The following table contains the minimum direct gap and effective electron mass of 12 crystals of three elements. All values are calculated, using PBE+D3(BJ) in CP2K 2026.2. The geometries were not relaxed in these calculations but taken from an earlier relaxation with r2SCAN.

```
crystal,minimum direct gap (eV),electron mass (mₑ)
Al2In3Sb5 (C2),0.35,0.025
AlGa4As5 (R3m),0.64,0.040
Cd3Se2S (R3),0.71,0.079
K2PbBr6 (P4/mnc),0.77,0.384
K2GeBr6 (P4/mnc),0.93,0.458
Al2B3Sb5 (C2),1.33,0.297
LiInTe2 (I-42d),1.39,0.172
Ge5SnN8 (R-3m),1.41,0.175
K2SnBr6 (P4/mnc),1.53,0.454
K2TeBr6 (P4/mnc),2.38,0.618
Si11GeN16 (P1),4.53,0.665
MgSiO3 (P2_1/c),4.90,0.421
```

On the whole, the effective electron mass is larger where the minimum direct gap is larger, though the tendency is not strict. LiInTe2 and K2PbBr6 run against this tendency. LiInTe2 has the larger minimum direct gap of the two (1.39 eV against 0.77 eV), yet its effective electron mass is smaller (0.172 mₑ against 0.384 mₑ). The mean minimum direct gap is 0.77 eV among the 3 crystals that contain aluminium and 2.06 eV among those that do not.